Calculated density and volume per atom of 8 crystals that contain bismuth are given below. Method: PBE. Program: CP2K. Mean atomic mass: from the formula, not from the calculations.

```json
[
  {"crystal": "La2PdPtBi2", "structure": "R3m", "density (g/cm³)": 9.7, "volume per atom (Å³)": 28.49, "mean atomic mass (u)": 166.21},
  {"crystal": "Li2NbBiO6", "structure": "R-3", "density (g/cm³)": 5.8, "volume per atom (Å³)": 11.75, "mean atomic mass (u)": 41.18},
  {"crystal": "ScAlBi2O6", "structure": "P4/mmm", "density (g/cm³)": 7.9, "volume per atom (Å³)": 12.34, "mean atomic mass (u)": 58.59},
  {"crystal": "Ta3NbGe4Bi2Sb2", "structure": "I4mm", "density (g/cm³)": 10.8, "volume per atom (Å³)": 20.37, "mean atomic mass (u)": 132.31},
  {"crystal": "YPb2BiO6", "structure": "Fm-3m", "density (g/cm³)": 8.4, "volume per atom (Å³)": 16.02, "mean atomic mass (u)": 80.83},
  {"crystal": "Sr2TaBiO6", "structure": "P4/mmm", "density (g/cm³)": 7.0, "volume per atom (Å³)": 15.77, "mean atomic mass (u)": 66.12},
  {"crystal": "GaInBi2S6", "structure": "P-6m2", "density (g/cm³)": 5.2, "volume per atom (Å³)": 25.58, "mean atomic mass (u)": 79.49},
  {"crystal": "Nb2Ge2BiSb", "structure": "P4mm", "density (g/cm³)": 9.0, "volume per atom (Å³)": 20.42, "mean atomic mass (u)": 110.30}
]
```

The table shows a tendency toward a higher density in crystals with a higher mean atomic mass. Against the tendency: mean atomic mass 79.49 u for GaInBi2S6 and 58.59 u for ScAlBi2O6, density 5.2 g/cm³ and 7.9 g/cm³. The density of GaInBi2S6 is thus lower despite its higher mean atomic mass. Although the atoms of GaInBi2S6 are heavier on average, it is the less dense of the two. The reason is its larger volume per atom: 25.58 Å³, compared with 12.34 Å³ for ScAlBi2O6. The highest density belongs to Ta3NbGe4Bi2Sb2, at 10.8 g/cm³. The lowest belongs to GaInBi2S6, at 5.2 g/cm³. Although YPb2BiO6 and GaInBi2S6 are nearly equal in mean atomic mass, at 80.83 u and 79.49 u, their density differs clearly, at 8.4 g/cm³ and 5.2 g/cm³. Volumes from PBE are usually slightly above measured values, which makes densities slightly too low.